## Summary of mean nearest-neighbour distance, formation energy and density for crystals of four elements

The following table gives mean nearest-neighbour distance, formation energy and density for 9 crystals of four elements. These are calculated values, obtained with the unnamed plane-wave code at the r2SCAN level. The mean atomic mass column comes from the formula alone and involves no calculation.

| crystal | structure | mean nearest-neighbour distance (Å) | formation energy (eV/atom) | density (g/cm³) | mean atomic mass (u) |
|---|---|---|---|---|---|
| SrZnSn2O6 | P4/mmm | 2.16 | −1.73 | 6.24 | 48.6 |
| LaSc3InN5 | Imm2 | 2.24 | −1.48 | 5.76 | 45.9 |
| Sr2HfSnO6 | Fm-3m | 2.21 | −3.05 | 6.91 | 56.8 |
| AlGaInP3 | P6_3mc | 2.40 | −0.51 | 3.81 | 50.7 |
| Li2TaSbO6 | R-3 | 1.96 | −2.38 | 6.55 | 41.3 |
| ScZrAg5Hg | Amm2 | 2.93 | −0.10 | 9.60 | 109.5 |
| Ga2InAg3S6 | C2/m | 2.39 | −0.51 | 4.94 | 64.2 |
| Mn6NiIrN2 | P4/mmm | 2.00 | 0.13 | 9.98 | 60.9 |
| AlGa2As2P | Pm | 2.40 | −0.54 | 4.38 | 57.9 |

There is a general tendency for the mean atomic mass to be higher where the formation energy is higher. This does not hold for every pair. LaSc3InN5 has the higher formation energy (−1.48 eV/atom against −3.05 eV/atom for Sr2HfSnO6), yet its mean atomic mass is lower: 45.9 u against 56.8 u.

The 3 crystals that contain oxygen have a mean formation energy of −2.39 eV/atom, against −0.50 eV/atom for the remainder. For formation energy, the extremes are Mn6NiIrN2 at 0.13 eV/atom and Sr2HfSnO6 at −3.05 eV/atom, the former being the highest and the latter the lowest in the table.